### Change in volume per atom, maximum gap near the Fermi level and distance to the site's neighbours of bismuth-doped crystals

Below are the change in volume per atom, maximum gap near the Fermi level and distance to the site's neighbours of 10 bismuth-doped crystals. We calculated them with r2SCAN, using VASP.

```
crystal     crystal structure                      defect  change in volume (%)  max. gap near the Fermi level (eV)  mean distance to neighbours (Å)
MgZnO2                   R-3m  Bi-doped, cell of 32 atoms                  6.56                                2.05                            2.337
Si3N4                   I-43d  Bi-doped, cell of 28 atoms                  6.40                                1.77                            2.165
K2BaMgP2O8              P-3m1  Bi-doped, cell of 42 atoms                  5.02                                3.51                            1.969
ZnS               zinc blende  Bi-doped, cell of 32 atoms                  3.24                                1.69                            2.600
CaCl2                    Pnnm  Bi-doped, cell of 24 atoms                  2.95                                2.70                            2.945
MgZn2CdO4                 R3m  Bi-doped, cell of 32 atoms                  1.67                                1.58                            2.243
TlPbI3                   Cmcm  Bi-doped, cell of 30 atoms                  0.54                                2.05                            3.200
CdTe                   P3_121  Bi-doped, cell of 24 atoms                  0.47                                0.33                            2.864
MnCd3Te4                 Pmm2  Bi-doped, cell of 32 atoms                  0.22                                0.87                            2.845
PbSe                rock salt  Bi-doped, cell of 32 atoms                 −0.25                                0.52                            3.020
```

The largest distance to the site's neighbours belongs to Bi-doped TlPbI3, with 3.200 Å. The smallest distance to the site's neighbours belongs to Bi-doped K2BaMgP2O8, with 1.969 Å. Crystals with a larger distance to the site's neighbours tend to have a smaller change in volume per atom. The rule is not strict. Compare Bi-doped MgZnO2 and Bi-doped K2BaMgP2O8. Bi-doped MgZnO2 has the larger distance to the site's neighbours, 2.337 Å against 1.969 Å. But its change in volume per atom, 6.56 %, is larger than the 5.02 % of Bi-doped K2BaMgP2O8. Take the averages. The 3 crystals that contain oxygen come to 2.183 Å in distance to the site's neighbours, and the rest to 2.806 Å.